The table lists the band gap and mean nearest-neighbour distance of 12 crystals of space group Ia-3. The values were calculated with r2SCAN in VASP.

| crystal | band gap (eV) | mean nearest-neighbour distance (Å) |
|---|---|---|
| Sn | 0.0 | 2.84 |
| Ge | 0.0 | 2.43 |
| Si | 0.0 | 2.32 |
| Al | 0.0 | 2.56 |
| Zn3As2 | 0.2 | 2.45 |
| Zn3P2 | 0.6 | 2.36 |
| C | 2.7 | 1.45 |
| Ga2O3 | 3.2 | 1.94 |
| La2O3 | 3.9 | 2.42 |
| Sc2O3 | 4.4 | 2.09 |
| Y2O3 | 4.7 | 2.25 |
| Al2O3 | 6.3 | 1.86 |

The table shows a tendency. The larger the mean nearest-neighbour distance, the smaller the band gap, in most cases. Y2O3 goes against this tendency when set beside C. Its mean nearest-neighbour distance is larger (2.25 Å against 1.45 Å). Its band gap is larger (4.7 eV against 2.7 eV). Zn3As2 and Si likewise depart from the pattern. Although Zn3As2 has a larger mean nearest-neighbour distance (2.45 Å versus 2.32 Å), its band gap is larger (0.2 eV versus 0.0 eV). The mean nearest-neighbour distance ranges from 1.45 Å for C to 2.84 Å for Sn. The series Sc2O3 2.09 Å, Y2O3 2.25 Å, La2O3 2.42 Å shows a steady rise in the mean nearest-neighbour distance down the group.